# Calculated estimated Vickers hardness and transverse speed of sound for crystals that contain indium

Here are 10 crystals that contain indium with their estimated Vickers hardness and transverse speed of sound, calculated with PBE using VASP. The mean atomic mass in the table is not a calculated result. It follows directly from the formula.

```
crystal     structure  estimated Vickers hardness (GPa)  mean atomic mass (u)  transverse speed of sound (km/s)
Al5InP6          P31m                               6.5                  36.3                             3.925
AlIn2As3        I-4m2                               4.4                  80.2                             2.453
In4Sb3P          Pmm2                               3.2                 106.9                             2.005
In6Sb2AsP3       P31m                               3.6                  91.7                             2.174
AlGa2In2P5        R3m                               6.0                  55.1                             3.169
Al2GaInSb4      I-42m                               4.0                  90.7                             2.348
GaIn3Sb3P        Pmm2                               3.3                 101.3                             2.061
AlGaInAs3        Imm2                               5.1                  72.7                             2.678
Al3InSb4         Pmm2                               4.0                  85.4                             2.423
Al2In3As4P        R3m                               4.6                  72.9                             2.590
```

Al5InP6 has the highest transverse speed of sound in the table, at 3.925 km/s, and In4Sb3P the lowest, at 2.005 km/s. The order by mean atomic mass is the exact reverse of the order by transverse speed of sound, for every crystal. The 5 crystals that contain antimony have a mean transverse speed of sound of 2.202 km/s, and the others one of 2.963 km/s.